Calculated defect formation energy and maximum shift of a host atom of oxygen vacancies

Table 1 lists the defect formation energy and maximum shift of a host atom of 7 oxygen vacancies, calculated at the r2SCAN level with VASP 6.6.1.

| crystal | crystal structure | defect | defect formation energy (eV) | max. shift of a host atom (Å) |
|---|---|---|---|---|
| Ba3MgNb2O9 | P-3m1 | O vacancy (next to 1 Mg and 1 Nb), cell of 29 atoms | 6.68 | 0.160 |
| ReWO6 | Cmmm | O vacancy (site 6 of 6), cell of 23 atoms | 4.05 | 0.336 |
| Zr4O | Pm-3m | O vacancy, cell of 39 atoms | 6.48 | 0.020 |
| MgTaNbO6 | P4_2nm | O vacancy (site 2 of 3), cell of 35 atoms | 6.64 | 0.183 |
| BaCaTi2O6 | Amm2 | O vacancy (3-fold site), cell of 29 atoms | 5.44 | 0.258 |
| Zr2HfTiO8 | Cm | O vacancy (site 7 of 8), cell of 35 atoms | 6.37 | 0.100 |
| Bi13O20 | I23 | O vacancy (3-fold site), cell of 32 atoms | 0.63 | 0.286 |

Crystals with a larger maximum shift of a host atom tend to have a lower defect formation energy. Exceptions do occur. The O vacancy in Ba3MgNb2O9 has a larger maximum shift of a host atom than the O vacancy in Zr4O (0.160 Å against 0.020 Å), yet its defect formation energy is higher (6.68 eV against 6.48 eV). Among the crystals listed, the largest maximum shift of a host atom is found for the O vacancy in ReWO6, at 0.336 Å, while the O vacancy in Zr4O has the smallest, at 0.020 Å. The defects are neutral, and their energies refer to atoms exchanged with the pure elements.